Computed values of formation energy and mean nearest-neighbour distance in crystals of space group P3m1

Below are formation energy and mean nearest-neighbour distance for 12 crystals of space group P3m1. Every value is a calculated result. The calculations used PBE and were run in VASP 6.6.1.

| crystal | formation energy (eV/atom) | mean nearest-neighbour distance (Å) |
|---|---|---|
| MgHg3Se2S2 | −0.41 | 2.60 |
| MnZn5Te6 | −0.39 | 2.69 |
| B2PN | −0.25 | 1.70 |
| CdCu3Se2S2 | −0.22 | 2.34 |
| TaSnPbC | 0.71 | 2.34 |
| In2Pd2Bi | −0.33 | 2.81 |
| Ga2In3BN6 | 0.04 | 1.93 |
| ZnCd3Se4 | −0.62 | 2.61 |
| Zn3Be2Hg3S8 | −0.50 | 2.31 |
| AgAuSn2 | −0.09 | 2.85 |
| HgMoSbN | 0.56 | 2.25 |
| In2PdSn | −0.15 | 2.93 |

Of all crystals in the table, TaSnPbC has the highest formation energy, with 0.71 eV/atom. ZnCd3Se4 has the lowest, with −0.62 eV/atom. Knowing the formation energy of a crystal in this table says little about its mean nearest-neighbour distance. The mean formation energy is −0.50 eV/atom for the 3 crystals that contain zinc and −0.02 eV/atom for all others.